# Crystals of space group Pm that contain iodine: band gaps

The table lists the band gaps of 6 crystals of space group Pm that contain iodine, calculated with r2SCAN+rVV10 in VASP. We use crystal structures that PBE+D3(BJ) relaxed beforehand. The mean atomic mass in the table follows from the formula rather than from the calculations.

| crystal | band gap (eV) | mean atomic mass (u) |
|---|---|---|
| HfSnP2I2 | 0.000 | 102 |
| Sb4SeS3I4 | 1.671 | 97 |
| CdGeI4 | 2.124 | 115 |
| W4As3Te2I3 | 0.000 | 133 |
| Sb4Se3SI4 | 1.550 | 105 |
| Zr2I3Br3 | 0.000 | 100 |

Across the table, the mean atomic mass and the band gap vary without any evident connection.